PBE calculations in VASP supplied the formation energy and volume per atom of the 15 crystals that contain rhodium in the following table. Unlike the other quantities, the mean atomic mass requires no calculation beyond the formula.

| crystal | structure | formation energy (eV/atom) | mean atomic mass (u) | volume per atom (Å³) |
|---|---|---|---|---|
| Nd5Mn2Rh3 | I2_13 | -0.349 | 113.98 | 24.12 |
| NbAlRhRu | P4mm | -0.626 | 80.97 | 14.79 |
| Er3CrRh2 | Fd-3m | -0.428 | 126.60 | 20.52 |
| RhMo2 | fluorite | 0.752 | 98.27 | 17.86 |
| Fe2PdRh | P4/mmm | -0.027 | 80.25 | 13.60 |
| Cu6PtRh | P-6m2 | -0.030 | 84.91 | 12.81 |
| Co5Rh | Pmm2 | 0.029 | 66.26 | 11.53 |
| Rh3Mo | P6_3/mmc | -0.258 | 101.17 | 14.29 |
| Mn2CoRhAs2 | Pm | -0.288 | 70.26 | 13.87 |
| Mn2Ga2Rh3As | Pbam | -0.357 | 79.12 | 14.14 |
| Al4CoNi2Rh | Pmmm | -0.730 | 48.39 | 12.39 |
| AlCuRh2 | Pmm2 | -0.400 | 74.09 | 13.60 |
| Fe3Rh2Ge | Fd-3m | 0.040 | 74.33 | 14.39 |
| Tm2V5Rh3 | Ibam | -0.197 | 90.13 | 17.57 |
| Cd2RhW | Heusler | 0.743 | 127.89 | 17.41 |

The formation energy ranges from -0.730 eV/atom for Al4CoNi2Rh to 0.752 eV/atom for RhMo2. The mean atomic mass and the formation energy show no evident connection here. Dividing the table by whether the crystals contain aluminium gives a mean formation energy of -0.585 eV/atom for the 3 that do and -0.031 eV/atom for those that do not.